**Crystals that contain zirconium: mean nearest-neighbour distance, formation energy and density**

This table covers mean nearest-neighbour distance, formation energy and density for 9 crystals that contain zirconium. The numbers come from calculations. They were run in SevenNet with SevenNet-0. The mean atomic mass is not a calculated result. It follows from the formula.

```
crystal            mean atomic mass (u)  mean nearest-neighbour distance (Å)  formation energy (eV/atom)  density (g/cm³)
Zr3Nb3Hg2 (R32)                  119.20                                2.807                        0.03              9.7
ZrW2MoN4 (P2/m)                   76.36                                2.191                       -0.60             12.0
La2ZrFeS6 (Fm-3m)                 61.72                                2.467                       -1.38              5.0
Zr4CN3 (C2/m)                     52.37                                2.306                       -1.54              6.9
SrCaZrRuO6 (I-4)                  41.60                                2.124                       -2.51              5.3
Zr2TiO6 (Immm)                    36.26                                2.140                       -3.14              5.6
ZrTiO4 (P2_1)                     33.85                                1.997                       -3.17              5.1
Ba2ZrTiO6 (Amm2)                  50.97                                2.144                       -3.20              5.8
SrCaZr2O6 (I-42m)                 40.61                                2.201                       -3.24              4.8
```

Among these crystals, Zr3Nb3Hg2 has the largest mean nearest-neighbour distance. ZrTiO4 has the smallest one. Compare the mean atomic mass with the mean nearest-neighbour distance. Crystals with a higher mean atomic mass mostly have a larger mean nearest-neighbour distance too. This is a tendency, not a rule. ZrW2MoN4 and Zr4CN3 break this trend. ZrW2MoN4 has the higher mean atomic mass of the two, 76.36 u against 52.37 u. Yet its mean nearest-neighbour distance is smaller: 2.191 Å against 2.306 Å.